### Lattice parameter a and band gap for a set of crystals of space group P4/nbm

The table lists the lattice parameter a and band gap of 8 crystals of space group P4/nbm, calculated with r2SCAN in VASP.

| crystal | a (Å) | band gap (eV) |
|---|---|---|
| LaAl2BiO6 | 5.33 | 3.43 |
| HfSnO4 | 5.14 | 3.68 |
| ZrSiO4 | 5.10 | 3.83 |
| ZrTiO4 | 5.09 | 3.37 |
| HfGeO4 | 5.09 | 4.61 |
| ZrGeO4 | 5.14 | 4.10 |
| ZrHfO4 | 5.10 | 4.36 |
| HfTiO4 | 5.05 | 3.40 |

The lattice parameter a does not follow the band gap in any clear way here. The largest lattice parameter a belongs to LaAl2BiO6 (5.33 Å), the smallest to HfTiO4 (5.05 Å).